**Maximum gap near the Fermi level, change in volume per atom and distance to the site's neighbours across point defects in crystals that contain gallium**

I ran PBEsol calculations in VASP 6.6.1 for 7 point defects in crystals that contain gallium. The table gives their maximum gap near the Fermi level, change in volume per atom and distance to the site's neighbours.

```
crystal,crystal structure,defect,max. gap near the Fermi level (eV),change in volume (%),mean distance to neighbours (Å)
Al2GaIn3N6,P3m1,"Zn-doped, cell of 36 atoms",0.5,-2.1,2.0083
AlGaIn2O6,P-6m2,25% Mg,1.6,-1.6,2.1384
Al3GaO6,R3,16.7% Zr,2.9,9.6,2.1571
ScZnGaO4,R3m,"Cd-doped, cell of 28 atoms",2.0,1.6,2.2759
AlGa5Sb6,C222,8.33% Si,0.4,-2.4,2.4247
AlGa2As3,P3m1,"Se-doped, cell of 24 atoms",0.7,1.0,2.5582
GaAlP2,R3m,"Sn-doped, +4.5% biaxial strain in the (0001) plane, cell of 28 atoms",0.3,0.7,2.6247
```

Crystals with a larger maximum gap near the Fermi level mostly have a larger change in volume per atom as well. It is a tendency, not a strict rule. Against this, Zn-doped Al2GaIn3N6 has a larger maximum gap near the Fermi level than Sn-doped GaAlP2 (0.5 eV against 0.3 eV). Its change in volume per atom, −2.1 %, is smaller than that of Sn-doped GaAlP2, 0.7 %.